Films that contain silicon: work function and density of states near the Fermi level

Here the work function and density of states near the Fermi level of 9 films that contain silicon are shown. Each value was calculated in GPAW, with rSCAN as the method. Before these calculations, the crystal structures had been relaxed with PBE.

| crystal | crystal structure | film | work function (eV) | DOS within 0.2 eV of the Fermi level (states/eV per atom) |
|---|---|---|---|---|
| Si4SnC(11-20) | – | 7 Å, Sn at the surface | 4.514 | 0.184 |
| NiSi(110) | Pmmn | 8.9 Å | 4.915 | 0.244 |
| Pt2SiGe(010) | P2_1/m | 7.4 Å | 4.867 | 0.388 |
| NbWSi4(100) | C2/m | 16.1 Å | 4.407 | 0.412 |
| NiPdSiGe(100) | Pmn2_1 | 3.5 Å | 4.802 | 0.472 |
| TiPdSi2(100) | Pmn2_1 | 7.8 Å | 4.701 | 0.504 |
| WMoSi4(110) | Cmme | 3.9 Å | 5.024 | 0.559 |
| W2Si2GeSn(110) | – | 9 Å, Sn at the surface | 4.562 | 0.656 |
| WMo3Si8(010) | Immm | 3.9 Å | 4.580 | 1.072 |

The largest work function in the table is found for WMoSi4(110) (5.024 eV), and the smallest work function for NbWSi4(100) (4.407 eV). From these values, no clear connection between work function and density of states near the Fermi level can be drawn. Clearly different values of density of states near the Fermi level are obtained for W2Si2GeSn(110) (0.656 states/eV per atom) and WMo3Si8(010) (1.072 states/eV per atom), even though their work function is nearly the same (4.562 eV and 4.580 eV).